Mean nearest-neighbour distance, band gap and density across a set of crystals that contain nitrogen

The table below lists the mean nearest-neighbour distance, band gap and density of 10 crystals that contain nitrogen, all calculated with LDA in CP2K 2026.2.

```
crystal    structure  mean nearest-neighbour distance (Å)  band gap (eV)  density (g/cm³)
AlBN2           Pmma                               1.5276           2.51             2.44
Al6As3P2N       P3m1                               2.2597           0.25             3.31
ScBN2          P-62m                               1.6158           0.00             3.44
Sc3InN4         Pmm2                               2.1122           1.32             4.80
AlGaAsN         P3m1                               2.0735           0.00             4.89
YScAlN3         I4mm                               2.0435           0.17             4.94
Sc4GaN5         R-3m                               2.1869           0.22             5.03
AlInSb2N4      P-4m2                               2.0950           0.00             5.98
Zr4CN2        I4/mmm                               2.2380           0.00             7.08
InN          WC type                               2.3496           0.00             8.31
```

In most cases, the crystal with the larger band gap has the lower density. Sc4GaN5 and ScBN2 go against this. The band gap is larger for Sc4GaN5 (0.22 eV) than for ScBN2 (0.00 eV), whereas the density of Sc4GaN5, 5.03 g/cm³, is higher than that of ScBN2, 3.44 g/cm³.

Calculated with LDA, band gaps are usually smaller than the measured ones. As a rule, LDA gives slightly smaller volumes than measurements, and therefore slightly high densities. Keep in mind that these calculations say nothing about whether every one of these crystals can actually be made. Some are known only from calculations.